All values of density and birefringence in the table refer to 10 crystals of space group R-3 and were computed with the unnamed plane-wave code at the PBEsol level.

```
crystal    density (g/cm³)  birefringence, extraordinary less ordinary index
TiZnO3                5.24                                           −0.2364
CdSiO3                6.05                                            0.1397
ZrZnO3                5.89                                           −0.1552
La2MgSiO6             6.47                                           −0.0225
Sr2ScBiO6             6.37                                           −0.0226
HfZnO3                8.47                                           −0.1318
Ba2TaBiO6             8.13                                           −0.0288
TaNbH2O6              6.96                                           −0.0178
CaGeO3                4.61                                           −0.0779
RbBiF6                4.86                                            0.0182
```

The highest birefringence in the table is found for CdSiO3, at 0.1397, and the lowest for TiZnO3, at -0.2364. The data do not reveal a clear dependence of the density on the birefringence. A mean birefringence of -0.1745 is found for the 3 crystals that contain zinc, against -0.0017 for the remaining crystals.